# Crystals of space group Fmmm: transverse speed of sound, maximum zone-centre phonon frequency without LO shift, mean nearest-neighbour distance and Young's modulus

Using PET-OMat-S in UPET, we obtained the transverse speed of sound, maximum zone-centre phonon frequency without LO shift, mean nearest-neighbour distance and Young's modulus of 9 crystals of space group Fmmm. The table shows them.

\begin{tabular}{lrrrr}
\hline
crystal & transverse speed of sound (km/s) & max. phonon at Γ, no LO shift (cm⁻¹) & mean nearest-neighbour distance (Å) & Young's modulus (GPa) \\
\hline
WMo6 & 3.2 & 247 & 2.737 & 301 \\
ZrMoSi & 3.7 & 420 & 2.626 & 242 \\
Hf3Co4Ni2Si6 & 3.2 & 509 & 2.366 & 226 \\
Mn2Fe3Co7 & 3.5 & 284 & 2.442 & 213 \\
Ti2W5 & 2.3 & 223 & 2.750 & 210 \\
MnFe2 & 3.1 & 278 & 2.438 & 204 \\
CoRuB & 2.8 & 519 & 2.229 & 203 \\
Fe3Ni2 & 2.7 & 302 & 2.444 & 161 \\
Ta6W & 1.6 & 161 & 2.821 & 118 \\
\hline
\end{tabular}

The Young's modulus largely follows the transverse speed of sound. Crystals with a higher transverse speed of sound mostly show a higher Young's modulus. Compare CoRuB with Ti2W5. The transverse speed of sound of CoRuB is higher, at 2.8 km/s against 2.3 km/s. But its Young's modulus is lower, at 203 GPa against 210 GPa. The transverse speed of sound ranges from 1.6 km/s for Ta6W to 3.7 km/s for ZrMoSi. For the 3 crystals that contain tungsten, the transverse speed of sound averages 2.4 km/s. The remaining crystals average 3.2 km/s.